vdW-DF-cx calculations in SIESTA supply the minimum direct gap and mean nearest-neighbour distance for the 20 single layers of this table.

| crystal | minimum direct gap (eV) | mean nearest-neighbour distance (Å) |
|---|---|---|
| ZrHf2S6 | 1.2 | 2.543 |
| Sc2Ge2S5 | 1.1 | 2.599 |
| GaSBr | 1.5 | 2.477 |
| ScSbTe2Se | 1.2 | 2.864 |
| YCl3 | 4.9 | 2.636 |
| CaSn3O4 | 2.2 | 2.204 |
| WMoTe2S2 | 1.5 | 2.530 |
| PbIBr | 3.2 | 3.121 |
| BiSbSe3 | 1.2 | 2.883 |
| BP | 0.9 | 1.879 |
| GaSe | 2.2 | 2.478 |
| NbAlBr2N2 | 1.9 | 2.198 |
| ZrTi2S6 | 0.4 | 2.438 |
| PtSnSe3S | 1.2 | 2.519 |
| GaInSe2 | 1.7 | 2.591 |
| Sn3PbO4 | 2.8 | 2.241 |
| P | 0.8 | 2.252 |
| CdI2 | 2.7 | 2.997 |
| GeSnSe4 | 0.4 | 2.645 |
| InTe | 1.7 | 2.829 |

No clear link between the minimum direct gap and the mean nearest-neighbour distance appears in these data.